Single layers: effective electron mass, band gap and effective hole mass

This table covers 8 single layers. For each, it gives the effective electron mass, band gap and effective hole mass, calculated with LDA (VWN) in FLEUR. Before these calculations, all structures had been relaxed with PBE+D3(BJ).

<table>
<tr><th>crystal</th><th>electron mass (mₑ)</th><th>band gap (eV)</th><th>hole mass (mₑ)</th></tr>
<tr><td>CaClF</td><td>0.84</td><td>3.278</td><td>1.43</td></tr>
<tr><td>ZrNCl</td><td>0.58</td><td>1.872</td><td>3.54</td></tr>
<tr><td>MoS2</td><td>0.46</td><td>1.784</td><td>0.57</td></tr>
<tr><td>MgI2</td><td>0.39</td><td>3.492</td><td>0.56</td></tr>
<tr><td>SnS2</td><td>0.37</td><td>1.393</td><td>0.44</td></tr>
<tr><td>WS2</td><td>0.31</td><td>1.905</td><td>0.42</td></tr>
<tr><td>Sb2Te3</td><td>0.09</td><td>0.700</td><td>0.22</td></tr>
<tr><td>Bi2TeSe2</td><td>0.09</td><td>1.067</td><td>0.67</td></tr>
</table>

A trend links the two properties. When the effective electron mass is larger, the effective hole mass is usually larger as well. SnS2 and Bi2TeSe2 go against this trend. The effective electron mass of SnS2 is larger (0.37 mₑ against 0.09 mₑ). Yet its effective hole mass is smaller: 0.44 mₑ against 0.67 mₑ.